We calculated the formation energy and net spin moment per atom of 11 crystals of space group P-1 that contain fluorine at the PBE+U level with VASP. The values are listed in the table below.

```
crystal       formation energy (eV/atom)  net moment per atom (μB)
Mn2AgAuF6                          -2.10                      0.00
KZr2NiF11                          -3.64                      0.13
K3MnF6                             -3.00                      0.40
Ca2Mn7F18                          -3.19                      0.18
Li2FeNiF6                          -2.74                      0.20
NiCu2AgF7                          -1.86                      0.09
V2AgPdF11                          -2.42                      0.27
Sr2Mn2Zn5F18                       -3.02                      0.37
Rb2MnCu3F10                        -2.38                      0.25
Sr2VCu2F12                         -3.04                      0.06
Cs3MnF6                            -2.97                      0.40
```

A mean net spin moment per atom of 0.12 μB is found for the 3 crystals that contain silver, and a mean of 0.25 μB for all others. No clear relation between the net spin moment per atom and the formation energy is apparent in this table.